Minimum optical phonon frequency, maximum zone-centre phonon frequency without LO shift and volume per atom for a set of crystals of space group Pm

Here we list minimum optical phonon frequency, maximum zone-centre phonon frequency without LO shift and volume per atom for 11 crystals of space group Pm. The calculations used SevenNet-l3i5 and were run in SevenNet. Mean atomic mass comes from the chemical formula, not from the calculations.

\begin{tabular}{lrrrr}
\hline
crystal & mean atomic mass (u) & min. optical phonon at Γ (cm⁻¹) & max. phonon at Γ, no LO shift (cm⁻¹) & volume per atom (Å³) \\
\hline
PdIr3Si3Ge & 105.00 & 61 & 396 & 14.96 \\
Mg3CdNi2Te6 & 89.03 & 27 & 269 & 30.00 \\
CoPtSiGe & 88.68 & 51 & 351 & 14.18 \\
Hf2Nb2Si3Ge & 87.46 & 92 & 418 & 16.59 \\
W2Si3Ge & 87.43 & 66 & 465 & 14.14 \\
Pd2PtRuSi4 & 77.67 & 62 & 366 & 14.78 \\
LaLu2YO6 & 67.38 & 72 & 590 & 14.06 \\
TiNi2IrSi4 & 58.73 & 96 & 445 & 12.93 \\
MgCd3Sn2O8 & 51.92 & 71 & 584 & 12.76 \\
CdGeH2O4 & 31.38 & 101 & 2739 & 9.39 \\
ZrSi5N8 & 24.55 & 48 & 1049 & 11.78 \\
\hline
\end{tabular}

The highest maximum zone-centre phonon frequency without LO shift belongs to CdGeH2O4 (2739 cm⁻¹). The lowest maximum zone-centre phonon frequency without LO shift belongs to Mg3CdNi2Te6 (269 cm⁻¹). In most cases, the maximum zone-centre phonon frequency without LO shift is lower where the volume per atom is larger. This is a tendency, not a rule. Compare Hf2Nb2Si3Ge and CoPtSiGe. Hf2Nb2Si3Ge has the larger volume per atom, 16.59 Å³ against 14.18 Å³. But its maximum zone-centre phonon frequency without LO shift is higher, 418 cm⁻¹ against 351 cm⁻¹. 3 crystals in the table contain oxygen. Their mean maximum zone-centre phonon frequency without LO shift is 1304 cm⁻¹, against 470 cm⁻¹ for the rest.